### Calculated minimum direct gaps of crystals that contain lithium

This entry collects minimum direct gaps for 15 crystals that contain lithium. The values come from HSE06@PBE calculations carried out in GPAW 26.7.0. All structures used here had previously been relaxed with PBEsol. The mean atomic mass given for each crystal follows from its formula alone.

| crystal | structure | minimum direct gap (eV) | mean atomic mass (u) |
|---|---|---|---|
| LiAlH4 | I4_1/a | 4.9 | 6 |
| NaLi2H3 | P-3m1 | 4.9 | 7 |
| Li3N | P6_3/mmc | 3.4 | 9 |
| Li8GeO6 | P6_3cm | 5.4 | 15 |
| Li6AsPO8 | P23 | 6.4 | 17 |
| NaLiAsPN4 | I-4 | 6.0 | 24 |
| Li2ZrF6 | P-31m | 9.6 | 24 |
| LiGePO4 | I-4 | 4.2 | 25 |
| Na2Li2SeS | R3m | 3.6 | 28 |
| Li2Ta3NbAg2O12 | R3 | 4.1 | 53 |
| LiSn2BiO6 | R3 | 4.3 | 55 |
| LiGeBSe4 | I-4 | 3.1 | 58 |
| NaLi2Bi | Heusler | 1.2 | 61 |
| CsLiSe2 | P6_3/mmc | 2.3 | 74 |
| BaLiBi | P6_3/mmc | 1.1 | 118 |

Of the crystals listed, Li2ZrF6 has the largest minimum direct gap (9.6 eV) and BaLiBi the smallest (1.1 eV). On the whole, the minimum direct gap tends to be smaller where the mean atomic mass is higher.

Li2ZrF6 does not follow this pattern: its mean atomic mass is higher than that of LiAlH4 (24 u against 6 u), yet its minimum direct gap is larger (9.6 eV against 4.9 eV). The 3 crystals that contain bismuth have a mean minimum direct gap of 2.2 eV. For the remainder the mean is 4.8 eV.

Calculations of this kind do not show whether all of these crystals can be made, and some exist only on paper.